# Minimum direct gap, effective electron mass and effective hole mass calculated for crystals of three elements

I calculated the minimum direct gap, effective electron mass and effective hole mass of 10 crystals of three elements with TASK, using GPAW 26.7.0, and collected the results in the following table. The atomic positions and cell shapes came from an earlier relaxation with PBE.

| crystal | minimum direct gap (eV) | electron mass (mₑ) | hole mass (mₑ) |
|---|---|---|---|
| MgTlH3 (cubic perovskite) | 4.26 | 0.26 | 0.470 |
| ZnBeS2 (I-42d) | 4.42 | 0.39 | 0.493 |
| ZnHgSe2 (P6_3mc) | 0.87 | 0.08 | 0.226 |
| GaAlAs2 (P-4m2) | 1.98 | 0.17 | 0.219 |
| ZnHgS2 (P6_3mc) | 1.55 | 0.16 | 0.415 |
| HfSnO4 (Cmmm) | 3.66 | 0.38 | 1.777 |
| ZnSnO3 (R3c) | 2.43 | 0.25 | 2.292 |
| ZnBeSe2 (I-42d) | 4.03 | 0.23 | 0.387 |
| Zn3CdO4 (Cm) | 1.54 | 0.22 | 0.679 |
| GaAlN2 (P-4m2) | 3.94 | 0.27 | 0.532 |

- ZnBeS2 had the largest minimum direct gap of all the crystals, 4.42 eV, whereas the minimum direct gap of ZnHgSe2 was the smallest, 0.87 eV.
- When the crystals were compared, those with a larger minimum direct gap mostly also had a larger effective electron mass.
- The trend was broken by MgTlH3 and HfSnO4: although the minimum direct gap of MgTlH3 (4.26 eV) was larger than that of HfSnO4 (3.66 eV), its effective electron mass (0.26 mₑ) was smaller than that of HfSnO4 (0.38 mₑ).